The table lists the density and volume per atom of 9 crystals that contain germanium, as calculated with PBEsol in VASP. The mean atomic mass is derived from the chemical formula rather than from the calculations.

| crystal | structure | density (g/cm³) | mean atomic mass (u) | volume per atom (Å³) |
|---|---|---|---|---|
| Si4GeC | P3m1 | 3.2 | 32.8 | 17.30 |
| Ge5C3 | P3m1 | 5.6 | 49.9 | 14.72 |
| TaWSi2Ge2 | Amm2 | 10.7 | 94.4 | 14.62 |
| CaAl2Ge2 | P-3m1 | 3.8 | 47.9 | 21.15 |
| Ni2Pt4SiGe2 | Amm2 | 14.2 | 119.0 | 13.95 |
| In2GeS4 | I-4m2 | 4.9 | 61.5 | 21.02 |
| WGe2O5 | C2/m | 5.7 | 51.1 | 14.90 |
| TaNbW6Si6Ge2 | Fmm2 | 11.7 | 105.7 | 14.98 |
| Si3Ge5 | P3m1 | 4.3 | 55.9 | 21.59 |

Of the listed crystals, Si3Ge5 has the largest volume per atom, at 21.59 Å³, and Ni2Pt4SiGe2 the smallest, at 13.95 Å³. Where the volume per atom is larger, the density is usually lower. An exception is seen for TaNbW6Si6Ge2 and Ge5C3: TaNbW6Si6Ge2 has the larger volume per atom of the two (14.98 Å³ against 14.72 Å³), yet its density is higher (11.7 g/cm³ against 5.6 g/cm³). Although more room is taken up per atom in TaNbW6Si6Ge2 than in Ge5C3, TaNbW6Si6Ge2 is the denser crystal. Its atoms are heavier on average (105.7 u against 49.9 u), and density is the mean atomic mass divided by the volume per atom. Another exception is found for Si3Ge5 and Si4GeC. Although Si3Ge5 has the larger volume per atom (21.59 Å³ against 17.30 Å³), its density of 4.3 g/cm³ is higher than that of Si4GeC (3.2 g/cm³). Si3Ge5 is denser than Si4GeC although its volume per atom is larger. This is explained by its heavier atoms: the mean atomic mass is 55.9 u for Si3Ge5 against 32.8 u for Si4GeC. Since density is mean atomic mass divided by volume per atom, the heavier atoms outweigh the larger volume. Among the listed crystals, 3 contain tungsten. Their mean volume per atom is 14.83 Å³, compared with 18.29 Å³ for the rest. For Ge5C3 and TaNbW6Si6Ge2, the values of volume per atom lie close together (14.72 Å³, 14.98 Å³), whereas those of density do not (5.6 g/cm³, 11.7 g/cm³).

Whether all of these crystals can be made is not shown by calculations of this kind, and some exist only on paper.